### Crystals that contain oxygen and their band gap, density and volume per atom

Calculations with BLYP+D4 in the unnamed code gave the band gap, density and volume per atom of 8 crystals that contain oxygen. The table shows the results.

| crystal | structure | band gap (eV) | density (g/cm³) | volume per atom (Å³) |
|---|---|---|---|---|
| SrSb2O6 | P-31m | 2.75 | 5.359 | 14.705 |
| SrBi2O6 | P-31m | 1.04 | 6.858 | 16.184 |
| SrBiSbO6 | P312 | 1.50 | 6.146 | 15.442 |
| SiO2 | P1 | 5.75 | 1.942 | 17.126 |
| SiO2 | C2 | 5.75 | 1.942 | 17.125 |
| SiO2 | rutile | 5.46 | 4.211 | 7.898 |
| SiO2 | I4_1/amd | 6.20 | 3.846 | 8.647 |
| LaAlO3 | cubic perovskite | 3.72 | 6.480 | 10.961 |

There is an inverse trend between the density and the band gap. Crystals with a higher density mostly show a smaller band gap. SiO2 (I4_1/amd) and SiO2 (P1) break the pattern. The density is 3.846 g/cm³ for SiO2 (I4_1/amd) and 1.942 g/cm³ for SiO2 (P1). The band gap is 6.20 eV for SiO2 (I4_1/amd) and 5.75 eV for SiO2 (P1), so that of SiO2 (I4_1/amd) is larger.

The 3 crystals that contain strontium have a mean band gap of 1.76 eV. The others have a mean of 5.38 eV. The smallest band gap belongs to SrBi2O6 (1.04 eV). The largest belongs to SiO2 (I4_1/amd) (6.20 eV).